## Table of Fermi velocity and density of states near the Fermi level, crystals of four elements

The table lists 13 crystals of four elements with their Fermi velocity and density of states near the Fermi level, calculated with LAK in VASP. The crystal structures had been relaxed beforehand with PBEsol. Unlike the other columns, the mean atomic mass is fixed by the formula.

```
crystal            mean Fermi velocity (×10⁵ m/s)  DOS within 0.2 eV of the Fermi level (states/eV per atom)  mean atomic mass (u)
SrGeCO (R3m)                                  1.6                                                        1.2                 47.06
TiNiIrRu (P4mm)                               2.4                                                        0.9                 99.96
TiAlCoAg (Pmmm)                               3.1                                                        0.8                 60.41
NiPdPtRu (Pmmm)                               3.4                                                        1.3                115.32
AlCoNiRh (I-4m2)                              3.6                                                        0.6                 61.88
CoNiPdPt (Pmmm)                               3.6                                                        0.8                104.78
TaNbCN (P3m1)                                 4.0                                                        0.5                 74.97
TiGeSnC (Pmm2)                                4.2                                                        0.6                 62.80
TiAlCoRh (Pmmm)                               4.3                                                        0.3                 59.17
PtIrWMo (Pmm2)                                5.9                                                        0.5                166.77
InSbAsP (Pmm2)                                7.3                                                        0.2                 85.62
CdSnTeSe (P4/mmm)                             7.7                                                        0.2                109.42
AlGaPdPt (P4mm)                               9.3                                                        0.3                 99.55
```

Of all entries, the Fermi velocity is highest for AlGaPdPt, at 9.3 ×10⁵ m/s, and lowest for SrGeCO, at 1.6 ×10⁵ m/s. The Fermi velocity and the density of states near the Fermi level tend to move in opposite directions.

An exception is NiPdPtRu: its Fermi velocity is higher than that of TiNiIrRu (3.4 ×10⁵ m/s against 2.4 ×10⁵ m/s), yet its density of states near the Fermi level is higher (1.3 states/eV per atom against 0.9 states/eV per atom). AlGaPdPt and InSbAsP likewise depart from the tendency. The Fermi velocity of AlGaPdPt is higher (9.3 ×10⁵ m/s against 7.3 ×10⁵ m/s), but its density of states near the Fermi level, at 0.3 states/eV per atom, is higher than the 0.2 states/eV per atom of InSbAsP. Split by whether they contain nickel, the crystals give mean Fermi velocities of 3.2 ×10⁵ m/s (4 crystals) and 5.3 ×10⁵ m/s (the rest).